Using the unnamed code with r2SCAN, I obtained volume per atom and electronic permittivity for 8 crystals of space group Amm2. These are listed in the table. I did not calculate the mean atomic mass. It is taken from the formula of each crystal.

\begin{tabular}{lrrr}
\hline
crystal & volume per atom (Å³) & mean atomic mass (u) & electronic relative permittivity \\
\hline
InTlPb2I6 & 42.0 & 149.50 & 6.1 \\
KNbO3 & 13.0 & 36.00 & 4.9 \\
ZrGePb2O6 & 13.8 & 67.42 & 5.3 \\
BaCaTi2O6 & 12.3 & 36.91 & 5.3 \\
SrTiO3 & 12.0 & 36.70 & 5.5 \\
Ag5PS4Cl2 & 21.5 & 64.12 & 5.7 \\
GePN3 & 11.8 & 29.12 & 4.5 \\
Zr3TiN4O2 & 16.9 & 40.96 & 5.8 \\
\hline
\end{tabular}

Of all the crystals, InTlPb2I6 has the largest volume per atom, at 42.0 Å³, and GePN3 has the smallest, at 11.8 Å³. Crystals with a higher mean atomic mass mostly have a larger volume per atom as well. An exception is ZrGePb2O6: its mean atomic mass (67.42 u) is higher than that of Ag5PS4Cl2 (64.12 u), yet its volume per atom (13.8 Å³) is smaller than that of Ag5PS4Cl2 (21.5 Å³). The mean volume per atom is 13.6 Å³ for the 5 crystals that contain oxygen and 25.1 Å³ for those that do not.